## Results for crystals that contain scandium: minimum direct gap and effective hole mass

The following table holds results for 10 crystals that contain scandium, namely their minimum direct gap and effective hole mass. These were computed with r2SCAN in GPAW. No calculation is involved in the mean atomic mass, which is obtained from the formula.

```
crystal            minimum direct gap (eV)  hole mass (mₑ)  mean atomic mass (u)
Sc2Se3 (R-3c)                         1.56            0.34                    65
Sc2AlN3 (C2/m)                        0.97            0.41                    26
YScIn2N4 (Cm)                         1.72            0.57                    52
YScAlN3 (Pm)                          1.00            0.66                    34
Sc2Al3B3N8 (Pm)                       2.60            1.37                    20
YScAl4N6 (Cm)                         2.14            1.44                    27
LaScAl2O6 (P-3m1)                     4.23            1.72                    33
ScTa2AlO8 (P2)                        4.32            1.92                    47
Sc2ZrPbO6 (R32)                       2.77            2.94                    48
Sc2AlBiO6 (R3)                        3.15            4.47                    42
```

In this table, a larger minimum direct gap mostly goes along with a larger effective hole mass. Sc2ZrPbO6 and LaScAl2O6 are one counterexample. The minimum direct gap of LaScAl2O6 (4.23 eV) is larger than that of Sc2ZrPbO6 (2.77 eV), but the effective hole mass of LaScAl2O6 (1.72 mₑ) is smaller than that of Sc2ZrPbO6 (2.94 mₑ). The minimum direct gap ranges from 0.97 eV for Sc2AlN3 to 4.32 eV for ScTa2AlO8.